We calculated the volume per atom and transverse speed of sound of 8 crystals that contain phosphorus with PBE. The runs were done in VASP 6.6.1. The table below collects the results.

\begin{tabular}{lrrr}
\hline
crystal & structure & volume per atom (Å³) & transverse speed of sound (km/s) \\
\hline
Al4SbAsP2 & Pmm2 & 23.607 & 3.5 \\
Ga3AsP2 & Imm2 & 21.749 & 3.3 \\
Al2SbP & P-4m2 & 25.187 & 3.3 \\
AlInP2 & P3m1 & 23.490 & 3.2 \\
Ga3SbAsP & Cm & 24.773 & 2.8 \\
Ga2In3AsP4 & R3m & 24.805 & 2.8 \\
In2SbP & P3m1 & 31.288 & 2.1 \\
Na6SbPS8 & P-4 & 23.028 & 2.1 \\
\hline
\end{tabular}

- The volume per atom and the transverse speed of sound show no clear relation in this table.
- For the 3 crystals that contain indium, the volume per atom averages 26.528 Å³. For the others, it averages 23.669 Å³.
- At 31.288 Å³, In2SbP shows the largest volume per atom of the set. Ga3AsP2 shows the smallest, with 21.749 Å³.

With PBE, volumes tend to come out slightly larger than measured, and densities slightly too low.